Each row of the table corresponds to one of 14 crystals of space group P3m1 that contain sulfur and gives its elastic constant C11, elastic constant C12 and mean nearest-neighbour distance. The values were calculated with MACE-MPA-0 using MACE.

```
crystal     C11 (GPa)  C12 (GPa)  mean nearest-neighbour distance (Å)
BaZrS3             46       99.9                                2.693
LaGd3S6            96       61.7                                2.788
GaCuS2            106       56.6                                2.278
LiGaSeS           115       56.4                                2.571
ZrHfTiS6          254       54.5                                2.537
Zn5BeTeS5         113       51.7                                2.322
Zn5PbSe3S3         76       48.1                                2.447
Mg2Zn3CdS6         92       46.9                                2.399
MgZnCd2S4          79       44.9                                2.452
MgZn3TeS3          83       42.0                                2.410
Mg2HgS3            83       41.5                                2.497
BeHg2SeS2          62       38.5                                2.357
Mg4TeS3            67       36.5                                2.518
Hg6TeSe4S          58       34.2                                2.703
```

The mean nearest-neighbour distance is largest for LaGd3S6, with 2.788 Å, and smallest for GaCuS2, with 2.278 Å. No clear trend connects the mean nearest-neighbour distance with the elastic constant C11 here. A close match in mean nearest-neighbour distance does not imply a close match in elastic constant C11, as the comparison of ZrHfTiS6 and Mg4TeS3 shows: their mean nearest-neighbour distances are 2.537 Å and 2.518 Å, their elastic constants C11 254 GPa and 67 GPa.